I ran 8 point defects in crystals that contain oxygen through Quantum ESPRESSO at the PBEsol level. The table gives their gap between filled and empty levels and defect formation energy.

```
crystal    crystal structure                                             defect  gap between filled and empty levels (eV)  defect formation energy (eV)
GaInCu2O4              P-3m1                Ga-on-Cu antisite, cell of 32 atoms                                     0.201                         -0.13
Ba2SrP2O8               R-3m                  He interstitial, cell of 27 atoms                                     5.430                          1.06
Mg6ZnO7                 C2/m  Zn-on-Mg antisite (site 2 of 3), cell of 42 atoms                                     3.491                          2.80
MgZnGe2O6                 R3  Zn-on-Ge antisite (site 1 of 2), cell of 40 atoms                                     0.191                          4.45
SiO2                P4_2/mnm                  Li interstitial, cell of 25 atoms                                     0.000                          4.75
ScAlGa2O6                 R3         Ga vacancy (site 2 of 2), cell of 39 atoms                                     0.000                          8.71
LaAlO3                  Imma                       Al vacancy, cell of 39 atoms                                     0.000                         12.24
ZrTi3O8                   Cm         Ti vacancy (site 2 of 3), cell of 35 atoms                                     0.000                         15.77
```

Crystals with a higher defect formation energy mostly have a smaller gap between filled and empty levels. It's a tendency, not a rule. The He interstitial in Ba2SrP2O8 and the Ga-on-Cu antisite in GaInCu2O4 go against this. The He interstitial in Ba2SrP2O8 has the higher defect formation energy of the two (1.06 eV against -0.13 eV), but its gap between filled and empty levels is larger: 5.430 eV against 0.201 eV.

The energies are for neutral defects, with atoms exchanged with the pure elements.